We run PBE0 calculations in VASP 6.6.1 on 12 crystals that contain titanium and collect their band gaps in the table below. We take the crystal structures as relaxed beforehand with PBEsol, and compute everything here on top of them. Unlike the other columns, the mean atomic mass follows from the formula rather than from the calculations.

| crystal | mean atomic mass (u) | band gap (eV) |
|---|---|---|
| CaTi4P6O24 (R-3) | 22.90 | 5.326 |
| TiO2 (Fd-3m) | 26.62 | 5.683 |
| KScTi2O6 (I-42m) | 27.58 | 4.253 |
| BaCaTi2O6 (Fm-3m) | 36.91 | 3.953 |
| BaCaTi2O6 (P4/mmm) | 36.91 | 3.947 |
| HfTi3O8 (C222) | 37.51 | 4.536 |
| BaSrTi2O6 (P4mm) | 41.67 | 4.061 |
| BaSrTi2O6 (Fm-3m) | 41.67 | 3.925 |
| TiSnO3 (P4mm) | 42.91 | 2.730 |
| BaTiO3 (cubic perovskite) | 46.64 | 3.916 |
| Ba2TiPbO6 (Amm2) | 62.57 | 2.601 |
| Ti2SnPb3O9 (P4/mmm) | 65.34 | 3.665 |

Band gap and mean atomic mass tend to pull in opposite directions here: a larger band gap usually comes with a lower mean atomic mass. Not every pair follows it. BaSrTi2O6 (P4mm) has a band gap of 4.061 eV and BaCaTi2O6 (P4/mmm) one of 3.947 eV, but the mean atomic mass of BaSrTi2O6 (P4mm) is 41.67 u, which is higher than the 36.91 u of BaCaTi2O6 (P4/mmm). Of all these crystals, Ba2TiPbO6 shows the smallest band gap at 2.601 eV, while TiO2 reaches 5.683 eV, the largest band gap here.